### Crystals that contain scandium: calculated Poisson's ratio, electronic permittivity, longitudinal speed of sound and elastic constant C11

Using PBEsol in VASP, we calculated the Poisson's ratio, electronic permittivity, longitudinal speed of sound and elastic constant C11 of 13 crystals that contain scandium, which the table below summarizes. Such calculations leave open whether each crystal can be prepared. Some of them exist only on paper.

| crystal | structure | Poisson's ratio | electronic relative permittivity | longitudinal speed of sound (km/s) | C11 (GPa) |
|---|---|---|---|---|---|
| ScAlCu2O4 | P-3m1 | 0.342 | 5.9 | 6.97 | 231 |
| Sc2AlInN4 | P-4m2 | 0.359 | 6.5 | 7.02 | 253 |
| Sc3Al2InN6 | P31m | 0.334 | 6.3 | 7.39 | 261 |
| ScInO3 | R3m | 0.343 | 4.7 | 6.70 | 266 |
| ScGa2InO6 | P-3m1 | 0.315 | 4.5 | 7.16 | 294 |
| LuScAl2O6 | P-3m1 | 0.287 | 4.0 | 7.64 | 304 |
| LuYScAlO6 | R3 | 0.299 | 4.3 | 6.73 | 318 |
| ScAlO3 | R3m | 0.296 | 4.1 | 9.34 | 322 |
| Y2ScGaN4 | R3m | 0.312 | 10.7 | 7.05 | 323 |
| ScAlGa2O6 | R3 | 0.303 | 4.3 | 8.10 | 367 |
| ScNbSiGeO8 | I-4m2 | 0.309 | 4.9 | 8.49 | 369 |
| ScAl2GaO6 | R3 | 0.278 | 4.0 | 8.78 | 385 |
| Sc2Al3InN6 | P-3m1 | 0.226 | 7.8 | 9.15 | 453 |

Where the elastic constant C11 is higher, the Poisson's ratio is usually lower. The trend does not hold for ScNbSiGeO8 and LuScAl2O6. Although the elastic constant C11 of ScNbSiGeO8 is higher (369 GPa compared with 304 GPa), its Poisson's ratio is higher, at 0.309 against 0.287. Y2ScGaN4 and LuYScAlO6 likewise do not follow the tendency. The elastic constant C11 is higher for Y2ScGaN4 (323 GPa) than for LuYScAlO6 (318 GPa), whereas the Poisson's ratio is higher for Y2ScGaN4 (0.312) than for LuYScAlO6 (0.299). Values of the elastic constant C11 lie between 231 GPa, for ScAlCu2O4, and 453 GPa, for Sc2Al3InN6.